The table below lists the minimum direct gap, density, volume per atom and formation energy of 7 crystals that contain cadmium, as calculated with PBE in VASP.

| crystal | minimum direct gap (eV) | density (g/cm³) | volume per atom (Å³) | formation energy (eV/atom) |
|---|---|---|---|---|
| CdPb4Te4Se (R3m) | 0.8 | 7.7 | 32.9 | -0.4056 |
| CdSiO3 (R32) | 2.0 | 5.9 | 10.6 | -1.7760 |
| MgCd3O4 (Cm) | 0.3 | 5.6 | 15.8 | -1.4013 |
| MgCd2Br6 (P-3m1) | 2.1 | 4.3 | 31.2 | -0.9425 |
| GaCdS2Cl (P2/m) | 0.7 | 3.9 | 24.1 | -0.5275 |
| Ca2MgCdO4 (P3m1) | 1.6 | 3.8 | 15.4 | -2.3232 |
| K6CdTe4 (P6_3mc) | 1.7 | 3.1 | 41.7 | -0.9754 |

Looking down the column for minimum direct gap, we find the largest value for MgCd2Br6 (2.1 eV) and the smallest for MgCd3O4 (0.3 eV). There is no obvious connection here between formation energy and minimum direct gap.